We calculated the formation energy and density of states near the Fermi level of 12 crystals that contain molybdenum. The method was PBE, and the program was CP2K 2026.2. The mean atomic mass in the table comes from the formula alone. No calculation was needed for it.

```
crystal     structure  formation energy (eV/atom)  mean atomic mass (u)  DOS within 0.2 eV of the Fermi level (states/eV per atom)
WMoSe6         P4/mmm                       0.189                    94                                                      0.786
W5Mo2            Fmmm                      -0.003                   159                                                      0.486
TiMoCN           P3m1                      -0.546                    42                                                      0.368
Ti4MoCN4         Imm2                      -1.320                    36                                                      0.455
ZrVMoSi6           P2                      -0.439                    45                                                      0.369
MoC       zinc blende                       0.408                    54                                                      0.640
TaMo2            Fmmm                      -0.088                   124                                                      0.530
TaMo6            Fmmm                      -0.044                   108                                                      0.523
TiMoC           I-4m2                      -0.427                    52                                                      0.598
Mo2SiN         P4/mmm                       0.496                    58                                                      0.935
ReMo2            Fmmm                       0.075                   126                                                      0.890
TaMo2          I4/mmm                      -0.176                   124                                                      0.427
```

There is a tendency for formation energy and density of states near the Fermi level to move in the same direction. Crystals with a higher formation energy mostly show a higher density of states near the Fermi level. W5Mo2 and TiMoC run against this trend. W5Mo2 has the higher formation energy (-0.003 eV/atom against -0.427 eV/atom). Yet its density of states near the Fermi level is lower, at 0.486 states/eV per atom against 0.598 states/eV per atom. The density of states near the Fermi level of Mo2SiN is the highest in this set, at 0.935 states/eV per atom. At the other end, TiMoCN has a density of states near the Fermi level of 0.368 states/eV per atom.